Notes on band gaps of crystals of three elements

For 9 crystals of three elements I calculated the band gaps with TPSS, using Quantum ESPRESSO 7.5. The results are in the table. I did not relax the structures with the method used for these numbers. They were relaxed with PBE first. The mean atomic mass in the table is not a calculated result. It follows from the formula.

| crystal | mean atomic mass (u) | band gap (eV) |
|---|---|---|
| VMo2Si6 (Fmmm) | 46 | 0.000 |
| VNi4Mo (C2/m) | 64 | 0.000 |
| TaVN2 (P31m) | 65 | 0.000 |
| K2PtC2 (P-3m1) | 59 | 0.959 |
| YAl4N5 (Immm) | 27 | 1.623 |
| B4PN3 (P-43m) | 15 | 1.825 |
| SrTiO3 (I4/mcm) | 37 | 2.122 |
| LiNbO3 (R3m) | 30 | 2.949 |
| AlB5N6 (P3m1) | 14 | 3.278 |

Averaged over the 3 crystals that contain vanadium, the band gap is 0.000 eV. For the rest it is 2.126 eV. As a rule in this table, a larger band gap goes together with a lower mean atomic mass. One pair that does not fit is SrTiO3 (band gap 2.122 eV, mean atomic mass 37 u) and YAl4N5 (band gap 1.623 eV, mean atomic mass 27 u). The band gap of SrTiO3 is larger, and still its mean atomic mass is higher.